### A table of mean nearest-neighbour distance, density and band gap for crystals that contain titanium

For this exercise we took 10 crystals that contain titanium and calculated their mean nearest-neighbour distance, density and band gap with LDA+U, using SIESTA. The results are in the table. Unlike the other columns, the mean atomic mass needed no calculation. We worked it out from the formula.

\begin{tabular}{lrrrrr}
\hline
crystal & structure & mean nearest-neighbour distance (Å) & density (g/cm³) & mean atomic mass (u) & band gap (eV) \\
\hline
TiSiO4 & F-43m & 1.65 & 1.9 & 23 & 4.275 \\
TiO2 & Pbcn & 1.92 & 4.3 & 27 & 2.791 \\
TiSi2SnO8 & Pmmm & 1.85 & 5.1 & 29 & 1.489 \\
TiGeO4 & P-3m1 & 1.75 & 2.3 & 31 & 2.848 \\
Mg2TiSnO6 & R3 & 1.98 & 4.8 & 31 & 3.209 \\
BaSr2Ti3O9 & P4/mmm & 2.11 & 5.6 & 40 & 2.124 \\
Sr2TiO4 & I4/mmm & 2.09 & 5.2 & 41 & 2.348 \\
ZrHfTi2O8 & Pm & 1.89 & 3.7 & 41 & 3.734 \\
SrCaTiPbO6 & I-4 & 2.07 & 6.3 & 48 & 1.591 \\
Ba2TiSnO6 & Amm2 & 2.14 & 6.8 & 54 & 1.940 \\
\hline
\end{tabular}

As a rule, a larger mean nearest-neighbour distance went along with a higher density in this table. The rule was a tendency, and it had exceptions. The trend breaks for TiO2 and TiSi2SnO8. Although the mean nearest-neighbour distance of TiO2 is larger (1.92 Å, compared with 1.85 Å for TiSi2SnO8), the density of TiO2 is lower (4.3 g/cm³, compared with 5.1 g/cm³).